This table holds minimum direct gap and electron affinity of 8 films that contain magnesium, all worked out by calculation in VASP 6.6.1 with PBE+D3. Relaxation of the structures was done first, with PBE.

```
crystal,crystal structure,film,minimum direct gap (eV),electron affinity (eV)
MgGeN2(11-20),P3m1,8.1 Å,0.71,4.2
Mg2ZnCdO4(010),Amm2,16.0 Å,1.10,4.6
Mg2SnO4(100),Pbam,10.4 Å,1.84,4.8
MgCdTe2(11-20),R3m,9.3 Å,1.85,3.7
CaMgS2(10-10),R-3m,5.6 Å,2.09,2.5
MgCdSe2(11-20),P3m1,6.5 Å,2.18,3.8
MgZnO2(110),P4/mmm,8.6 Å,2.45,3.4
MgSiO3(0001),R-3,9.2 Å,4.15,1.1
```

Crystals with a larger electron affinity mostly have a smaller minimum direct gap. Mg2SnO4(100) goes against this. Its electron affinity is larger than that of MgGeN2(11-20) (4.8 eV against 4.2 eV), yet its minimum direct gap is larger (1.84 eV against 0.71 eV). The minimum direct gap ranges from 0.71 eV for MgGeN2(11-20) to 4.15 eV for MgSiO3(0001).